The volume per atom, maximum zone-centre phonon frequency without LO shift and minimum optical phonon frequency of crystals of three elements

This table gives calculated volume per atom, maximum zone-centre phonon frequency without LO shift and minimum optical phonon frequency for 10 crystals of three elements. The method is PBE, and the program is the unnamed code.

```
crystal    structure  volume per atom (Å³)  max. phonon at Γ, no LO shift (cm⁻¹)  min. optical phonon at Γ (cm⁻¹)
ZrSiO4          Cmmm                 10.54                                 812.8                            143.9
TaVO4          P-4m2                 10.22                                 680.1                           -112.7
GaBiO3          R-3c                 12.04                                 644.8                           -144.4
Ga2BiN3         P3m1                 14.51                                 586.9                             30.9
Li2CdPt        F-43m                 16.24                                 348.8                            122.5
Al2Ga3Sb5        R3m                 30.06                                 313.7                             32.2
Al2GaSb3        Imm2                 30.10                                 303.8                             59.4
MgAuP          P-62m                 17.72                                 302.7                            -80.5
HgPbS2         P-4m2                 31.46                                 237.1                             23.6
In3Sb2As        Imm2                 34.11                                 197.1                             40.0
```

- The maximum zone-centre phonon frequency without LO shift ranges from 197.1 cm⁻¹ for In3Sb2As to 812.8 cm⁻¹ for ZrSiO4.
- There is a tendency for the volume per atom to be smaller in crystals whose maximum zone-centre phonon frequency without LO shift is higher.
- Compare ZrSiO4 with TaVO4: a higher maximum zone-centre phonon frequency without LO shift for ZrSiO4 (812.8 cm⁻¹ against 680.1 cm⁻¹) comes with a larger volume per atom (10.54 Å³ against 10.22 Å³).
- The maximum zone-centre phonon frequency without LO shift hardly separates Al2GaSb3 from MgAuP (303.8 cm⁻¹ against 302.7 cm⁻¹). Their volumes per atom, 30.10 Å³ and 17.72 Å³, differ clearly.
- Averaged over the 3 crystals that contain oxygen, the maximum zone-centre phonon frequency without LO shift is 712.6 cm⁻¹. For the remaining crystals it is 327.2 cm⁻¹.

The table lists imaginary phonon frequencies as negative numbers. Any such value shows that the structure is unstable in this form.